Using vdW-DF-cx as implemented in SIESTA 5.4.2, the lattice parameter b and volume per atom were calculated for 9 crystals of space group P2/m. The results are shown below.

| crystal | b (Å) | volume per atom (Å³) |
|---|---|---|
| CaY2Te4 | 4.35 | 33.4 |
| VCrTe4 | 3.73 | 25.6 |
| Sn8SeS7 | 4.13 | 24.9 |
| HfPtSe4 | 3.75 | 22.9 |
| TaPtSe4 | 3.64 | 22.3 |
| PtWSe4 | 3.54 | 21.6 |
| VPtSe4 | 3.59 | 21.0 |
| PtMoS4 | 3.39 | 18.2 |
| Hf5TiN6 | 3.17 | 11.2 |

As a rule, the lattice parameter b and the volume per atom rise together here, although the rule need not hold for every pair. Check Sn8SeS7 and VCrTe4 for yourself. Sn8SeS7 has the larger lattice parameter b (4.13 Å, against 3.73 Å for VCrTe4), yet its volume per atom (24.9 Å³) is smaller than that of VCrTe4 (25.6 Å³). The volume per atom ranges from 11.2 Å³ for Hf5TiN6 up to 33.4 Å³ for CaY2Te4.